Calculated minimum direct gaps for 21 crystals that contain aluminium follow. Method: HSE06@PBE, program: GPAW. Structures were relaxed beforehand with PBE. The mass column is derived from the formula alone.

\begin{tabular}{lrr}
\hline
crystal & minimum direct gap (eV) & mean atomic mass (u) \\
\hline
NaAlSiO4 (P6\_3) & 5.8 & 20.3 \\
AlTlSiO4 (P6\_3) & 5.7 & 46.2 \\
NbAlO4 (P2\_1/c) & 4.1 & 30.6 \\
AlGa2BN4 (Pm) & 4.0 & 29.2 \\
Al3GaIn4O12 (R3) & 3.7 & 40.1 \\
AlGa2InO6 (P-3m1) & 3.6 & 37.7 \\
AlGaCdS4 (P2) & 3.4 & 48.2 \\
LuAl2GaS6 (R3) & 2.7 & 49.1 \\
Al5InP6 (Cm) & 2.6 & 36.3 \\
Al2GaP3 (Cm) & 2.5 & 36.1 \\
Al7InN8 (P3m1) & 2.5 & 26.0 \\
Al3Ga3In2N8 (Cm) & 2.4 & 39.5 \\
Al3GaIn2P2N4 (P1) & 2.4 & 41.5 \\
Al2GaAs2P (Cm) & 2.3 & 50.8 \\
AlGa3In2N6 (Cm) & 2.1 & 45.8 \\
AlGa3As2P2 (Pm) & 1.9 & 56.0 \\
Al3GaIn4N8 (Cm) & 1.7 & 45.1 \\
AlGaSb2N4 (Pm) & 1.3 & 49.5 \\
AlGa2In3N6 (P3m1) & 1.3 & 49.6 \\
Al3Ga2Sb5 (Cm) & 1.2 & 82.9 \\
Al2GaInSb4 (P-4m2) & 0.9 & 90.7 \\
\hline
\end{tabular}

At the top of the minimum direct gap range is NaAlSiO4 with 5.8 eV. At the bottom is Al2GaInSb4 with 0.9 eV. Minimum direct gap and mean atomic mass tend to move in opposite directions: where minimum direct gap is larger, mean atomic mass is usually lower. The tendency does not hold for AlTlSiO4 and Al7InN8. Despite a larger minimum direct gap (5.7 eV against 2.5 eV), AlTlSiO4 has a higher mean atomic mass, 46.2 u against 26.0 u. AlGaCdS4 is also an exception: it has the larger minimum direct gap (3.4 eV against 2.4 eV for Al3Ga3In2N8), yet its mean atomic mass is higher, at 48.2 u against 39.5 u. Averaged over the 5 crystals that contain oxygen, minimum direct gap is 4.6 eV. Over the remaining crystals it is 2.2 eV.